### The densities of crystals of the ReO3 type that contain bromine

The table below holds the densities of 6 crystals of the ReO3 type that contain bromine, obtained from PBE calculations performed in the unnamed code. The mean atomic mass requires no calculation, as the formula determines it.

```
crystal  mean atomic mass (u)  density (g/cm³)
OsBr3                   107.5              5.1
NiBr3                    74.6              4.2
FeBr3                    73.9              3.8
MnBr3                    73.7              3.4
VBr3                     72.7              3.7
TiBr3                    71.9              3.5
```

Crystals with a higher mean atomic mass tend to have a higher density as well. Compared with VBr3, MnBr3 has a higher mean atomic mass, 73.7 u against 72.7 u, and nevertheless a lower density, 3.4 g/cm³ against 3.7 g/cm³. Heavier atoms would raise the density of MnBr3, but they occupy 36.4 Å³ each, compared with 32.9 Å³ in VBr3. The larger volume per atom makes MnBr3 the less dense of the two. With 5.1 g/cm³, OsBr3 shows the highest density. MnBr3 shows the lowest, with 3.4 g/cm³.